Calculations with GFN1-xTB in tblite provided the mean nearest-neighbour distance and elastic constant C44 of 7 crystals that contain silicon, which are presented in the following table.

```
crystal           mean nearest-neighbour distance (Å)  C44 (GPa)
TiSi5N8 (I-4)                                  1.7701     101.80
Si5Sn3 (P-4m2)                                 2.5289      34.00
Si5PbN8 (I-4)                                  1.7901      97.00
Si6GeSn5 (P3m1)                                2.4886      17.67
Si14GeSn (P-42m)                               2.4290      52.05
TiSi5N8 (F-43m)                                1.8642     145.29
Si2Ge (P3m1)                                   2.4443      37.43
```

For most pairs of crystals in the table, the one with the larger mean nearest-neighbour distance has the lower elastic constant C44. Si5Sn3 and Si6GeSn5 go against this tendency. Si5Sn3 has the larger mean nearest-neighbour distance of the two (2.5289 Å against 2.4886 Å). Yet its elastic constant C44 is higher: 34.00 GPa against 17.67 GPa.